The following table holds the band gaps of 19 crystals of space group R-3m. The values come from calculations in VASP with HSEsol. The crystal structures were relaxed beforehand with PBEsol. Unlike the other columns, the mean atomic mass comes directly from the formula.

```
crystal	mean atomic mass (u)	band gap (eV)
MgSiN2	20.10	5.687
Zn2Al3GaO8	29.24	5.385
NaCoO2	28.48	3.888
ScAgO2	46.21	3.586
Mg2Pt3O8	58.60	3.434
Zn2GaIn3O8	48.07	2.973
GaCuO2	41.32	2.403
KCu6AgO4	49.35	2.348
Y2GaIn2N5	54.72	2.307
Ca2PI	59.51	2.255
KLaTe2	108.30	2.148
Al4C3	20.57	2.145
Cu3AgO2	55.08	1.882
ScAlN2	24.99	1.498
GaP	50.35	1.414
MgZnSe2	61.91	1.160
ScTlSe2	101.82	1.062
BaHgTe2	148.28	0.777
Hg	200.59	0.000
```

Crystals with a higher mean atomic mass tend to have a smaller band gap. The tendency does not hold for Mg2Pt3O8 compared with ScAlN2. Although the mean atomic mass of Mg2Pt3O8 is higher, at 58.60 u against 24.99 u, its band gap of 3.434 eV is larger than the 1.498 eV of ScAlN2.

These results do not establish that all listed crystals can be made, and some of them are known only on paper.